The table lists work function, mean nearest-neighbour distance and surface energy for 8 films that contain lead, calculated with PBE in Quantum ESPRESSO 7.5.

| crystal | crystal structure | film | work function (eV) | mean nearest-neighbour distance (Å) | surface energy (J/m²) |
|---|---|---|---|---|---|
| GePb2C(11-20) | R3m | 6.2 Å | 3.441 | 2.19 | -0.29 |
| MgPb3(11-20) | P-6m2 | 7.0 Å | 3.581 | 3.16 | 0.34 |
| SnPb4Se5(100) | I4/mmm | 6.6 Å | 3.963 | 2.87 | 0.46 |
| Sn2Pb3S5(010) | C2/m | 6.3 Å | 3.864 | 2.69 | 0.48 |
| Sr2Pb3(100) | P4/mbm | 16.9 Å | 3.082 | 3.28 | 0.48 |
| PtRhPb4(110) | Cmme | 5.1 Å | 3.930 | 2.75 | 0.51 |
| Pb2SeS(11-20) | R-3m | 6.5 Å | 4.329 | 2.94 | 0.52 |
| CdPtPb(100) | P4/nmm | 9.5 Å | 4.016 | 2.77 | 0.53 |

In most pairs of crystals, the one with the higher surface energy also has the larger work function. The tendency does not hold for Sr2Pb3(100) and MgPb3(11-20). Despite a higher surface energy (0.48 J/m² against 0.34 J/m²), Sr2Pb3(100) has a smaller work function, 3.082 eV against 3.581 eV. Of all entries, Pb2SeS(11-20) shows the largest work function (4.329 eV) and Sr2Pb3(100) the smallest (3.082 eV).